The table below lists the elastic constant C12, elastic constant C33 and formation energy of 11 crystals of space group R-3m that contain fluorine, all calculated with PET-MAD-S 1.6+D3(BJ) in UPET 0.3.1.

```
crystal     C12 (GPa)  C33 (GPa)  formation energy (eV/atom)
AgHF2            42.7       94.5                      -1.385
NaPF4           104.5       83.8                      -2.147
BaHgCl2F2        44.5       43.0                      -2.195
NaAsF4           72.1       82.7                      -2.324
BaZnCl2F2       102.5       27.2                      -2.359
BaCdCl2F2        73.8       53.4                      -2.449
NaBiF4           51.5       45.7                      -2.743
La2SeCl2F2       61.9       46.8                      -3.403
NaYF4            47.3       76.5                      -4.000
CsYF4            49.7      102.7                      -4.011
RbLaF4           42.8       67.8                      -4.033
```

- The highest formation energy in the table belongs to AgHF2 (-1.385 eV/atom), the lowest formation energy to RbLaF4 (-4.033 eV/atom).
- Sorting by elastic constant C12 does not bring the formation energy into any recognisable order.
- Down the group, the formation energy moves back and forth rather than steadily: BaZnCl2F2 -2.359 eV/atom, BaCdCl2F2 -2.449 eV/atom, BaHgCl2F2 -2.195 eV/atom.